### Crystals of two elements: mean nearest-neighbour distances

Below are 19 crystals of two elements with their mean nearest-neighbour distances. The values come from PET-MAD-S 1.6+D3(BJ) calculations run in UPET. The mean atomic mass is taken from the formula of each crystal. It is not a result of the calculations.

| crystal | structure | mean atomic mass (u) | mean nearest-neighbour distance (Å) |
|---|---|---|---|
| BaSe | rock salt | 108.2 | 3.301 |
| MgTe | rock salt | 76.0 | 2.952 |
| AgCl | rock salt | 71.7 | 2.754 |
| LaAs2 | P2_1/c | 96.3 | 2.664 |
| Li3As | Fm-3m | 23.9 | 2.612 |
| RuSn2 | rutile | 112.8 | 2.589 |
| CdCl2 | P-4m2 | 61.1 | 2.478 |
| AlSe | P-6m2 | 53.0 | 2.446 |
| MgCl2 | Pmma | 31.7 | 2.444 |
| SrF2 | rutile | 41.9 | 2.403 |
| GaS | P6_3/mmc | 50.9 | 2.327 |
| In2O3 | Fdd2 | 55.5 | 2.109 |
| BeS | P-3m1 | 20.5 | 2.079 |
| SiO2 | fluorite | 20.0 | 1.957 |
| NiO2 | CdI2 type | 30.2 | 1.857 |
| TiO2 | P3_121 | 26.6 | 1.805 |
| RuO4 | C2/c | 33.0 | 1.684 |
| SiO2 | I-42d | 20.0 | 1.613 |
| HCl | I4mm | 18.2 | 1.286 |

Crystals with a higher mean atomic mass tend to have a larger mean nearest-neighbour distance as well. Compare In2O3 with Li3As. With 55.5 u against 23.9 u, In2O3 has the higher mean atomic mass. Its mean nearest-neighbour distance, however, is smaller, at 2.109 Å against 2.612 Å. At one end of the mean nearest-neighbour distance column stands BaSe with 3.301 Å. At the other end stands HCl with 1.286 Å.